### Computed density of states near the Fermi level and defect formation energy of point defects in crystals that contain vanadium

The table below lists the density of states near the Fermi level and defect formation energy of 8 point defects in crystals that contain vanadium, calculated with PBE+D3(BJ) in GPAW.

| crystal | crystal structure | defect | DOS within 0.4 eV of the Fermi level (states/eV per atom) | defect formation energy (eV) |
|---|---|---|---|---|
| VWMo2Se8 | P-6m2 | Mo vacancy, cell of 35 atoms | 0.4 | 5.5 |
| VMoTeS3 | P3m1 | S-on-Mo antisite, cell of 24 atoms | 0.4 | 3.9 |
| NbVW2S8 | P3m1 | S vacancy (site 1 of 8), cell of 35 atoms | 0.3 | 3.6 |
| VSe2 | CdI2 type | V vacancy, +1.5% biaxial strain in the (0001) plane, cell of 23 atoms | 0.7 | 3.4 |
| TaVW2Se8 | Pmm2 | Se vacancy (site 1 of 4), cell of 23 atoms | 0.2 | 2.1 |
| V2Te3Se | P3m1 | Te vacancy (site 3 of 3), cell of 23 atoms | 0.6 | 1.7 |
| VBiP2Br2 | Pm | Bi-on-V antisite, cell of 24 atoms | 0.4 | 0.8 |
| VCrS4 | P-6m2 | Cr-on-V antisite, cell of 24 atoms | 0.4 | 0.5 |

Knowing the defect formation energy of one of these crystals doesn't tell you much about its density of states near the Fermi level.

For these energies, the defects are taken as neutral, and any atoms added or removed are exchanged with the pure elements.